All of the numbers in the following table come from calculations with rVV10, run in the unnamed plane-wave code. They give the band gap and energy above the bulk of 10 sheets that contain chlorine.

```
crystal	form	band gap (eV)	energy above the bulk (J/m²)
Sn2AsPCl2	3 layers	0.000	0.470
FeCl3	3 layers	0.361	0.266
TiClO	2 layers	0.000	0.285
ZrTiP2Cl2	2 layers	1.291	0.371
MnFeCl4	2 layers	0.000	0.272
CaCl2O4	single layer	2.741	0.361
MnCl3	2 layers	0.388	0.231
CrCl3	2 layers	1.790	0.273
CoCl2	5 layers	0.509	0.293
Cr3InCl4O4	2 layers	0.668	0.299
```

Of all the crystals listed, Sn2AsPCl2 has the highest energy above the bulk (0.470 J/m²) and MnCl3 the lowest (0.231 J/m²). It is worth checking whether the energy above the bulk and the band gap are related, but in this table there is no clear connection between them. Two crystals can be alike in one property and quite different in another. MnFeCl4 and CrCl3 have nearly the same energy above the bulk, 0.272 J/m² and 0.273 J/m², but their band gap differs clearly, at 0.000 eV and 1.790 eV.